The table lists the defect formation energy, outward shift of the neighbours and maximum shift of a host atom of 10 aluminium vacancies in crystals that contain carbon, calculated with PBEsol in VASP.

| crystal | crystal structure | defect | defect formation energy (eV) | mean outward shift of neighbours (Å) | max. shift of a host atom (Å) |
|---|---|---|---|---|---|
| V2AlC | P6_3/mmc | Al vacancy, cell of 31 atoms | 3.1 | -0.01 | 0.1 |
| AlInTeC | R3m | Al vacancy, cell of 27 atoms | 3.0 | 0.38 | 0.4 |
| Zr4Al2CO | P-3m1 | Al vacancy, cell of 31 atoms | 2.8 | -0.01 | 0.1 |
| ZrHfAl4C5 | R3m | Al vacancy (site 1 of 4), cell of 32 atoms | 5.9 | 0.13 | 0.1 |
| Ti3Al3Si2C4 | P3m1 | Al vacancy (site 2 of 3), cell of 47 atoms | 4.1 | 0.05 | 0.2 |
| Zr5Al2C3 | R-3m | Al vacancy, cell of 29 atoms | 2.6 | 0.00 | 0.1 |
| VAlC2 | P6_3mc | Al vacancy, cell of 31 atoms | 6.7 | 0.10 | 0.1 |
| Al2CO | P-6m2 | Al vacancy (next to 3 C and 2 O), cell of 31 atoms | 5.9 | 0.10 | 0.2 |
| Al2TeC | R3m | Al vacancy (4-fold site), cell of 27 atoms | 1.9 | 0.25 | 0.2 |
| Nb2AlC | P6_3/mmc | Al vacancy, cell of 31 atoms | 3.4 | -0.01 | 0.1 |

Where the outward shift of the neighbours is larger, the maximum shift of a host atom is usually larger too. Take the Al vacancy in ZrHfAl4C5 and the Al vacancy in Ti3Al3Si2C4. The outward shift of the neighbours of the Al vacancy in ZrHfAl4C5 is larger, 0.13 Å against 0.05 Å, but its maximum shift of a host atom, 0.1 Å, is smaller than that of the Al vacancy in Ti3Al3Si2C4, 0.2 Å.

All defects are treated as neutral. Their energies are given for exchange of atoms with the pure elements.